Longitudinal speed of sound and shear modulus of crystals that contain phosphorus

Longitudinal speed of sound and shear modulus were calculated for 14 crystals that contain phosphorus with PET-MAD-S 1.6+D3(BJ) in UPET and are collected below. Calculations like these say nothing about whether each crystal can actually be made. Some of them exist only on paper.

```
crystal         structure  longitudinal speed of sound (km/s)  shear modulus (GPa)
SiBPN4                 R3                              11.419                92.04
GaBP2                 R3m                               7.677                82.57
Al3GaAs3P             R3m                               5.775                41.82
Al2InAsP2            P3m1                               5.739                38.17
Al5SbAs3P             R3m                               5.676                37.56
Ga3InP4             P-43m                               5.592                44.50
GaInP2              P-4m2                               5.285                39.41
Al3Ga3Sb3As2P        P31m                               4.874                34.79
AlGa3In2As5P           P1                               4.732                36.34
Ga3CuAsPTe2    I2_12_12_1                               4.423                34.27
Ga6Cu2As3PTe4        Fmm2                               4.316                33.14
In3As2P              P3m1                               4.197                25.40
In3SbAsP               Pm                               4.020                24.61
Cu2AgPSe4           I-42m                               3.998                19.44
```

Crystals with a higher shear modulus mostly have a higher longitudinal speed of sound as well. Ga3InP4 and Al2InAsP2 go against the trend. Shear modulus: 44.50 GPa and 38.17 GPa. Longitudinal speed of sound: 5.592 km/s and 5.739 km/s, so the longitudinal speed of sound of Ga3InP4 is lower.